### Films with (010) faces that contain sulfur: calculated ionisation energy, minimum direct gap and electron affinity

The ionisation energy, minimum direct gap and electron affinity shown below for 8 films with (010) faces that contain sulfur were calculated with PBE, with every run done in SIESTA. All calculations start from structures previously relaxed with PBEsol.

| crystal | crystal structure | film | ionisation energy (eV) | minimum direct gap (eV) | electron affinity (eV) |
|---|---|---|---|---|---|
| BaSrZn2S2O2(010) | Amm2 | 5.8 Å | 4.353 | 2.3 | 2.066 |
| Ge4Te2SeS(010) | Cm | 6.0 Å | 4.756 | 0.9 | 4.116 |
| Cu2SnS3(010) | Cc | 17.2 Å | 4.870 | 0.2 | 4.680 |
| Zn5TeSe3S(010) | Imm2 | 8.0 Å | 5.163 | 1.9 | 3.294 |
| Si2P2S(010) | Cmc2_1 | 12.5 Å | 5.487 | 1.3 | 4.246 |
| Ga2S3(010) | Cc | 12.8 Å | 5.680 | 1.8 | 3.847 |
| Zn2SeS(010) | Cm | 3.9 Å | 5.837 | 3.2 | 2.603 |
| Zn2CdHgS4(010) | Cm | 7.9 Å | 5.856 | 2.1 | 3.724 |

Of all the crystals in the table, Zn2SeS(010) has the largest minimum direct gap (3.2 eV) and Cu2SnS3(010) has the smallest minimum direct gap (0.2 eV). On the whole, the larger the minimum direct gap, the smaller the electron affinity.

The trend has exceptions. Si2P2S(010) has a larger minimum direct gap than Ge4Te2SeS(010) (1.3 eV against 0.9 eV), yet its electron affinity, 4.246 eV, is larger than that of Ge4Te2SeS(010), 4.116 eV. For the other crystals the mean minimum direct gap is 1.1 eV, whereas the 4 crystals that contain zinc average 2.4 eV.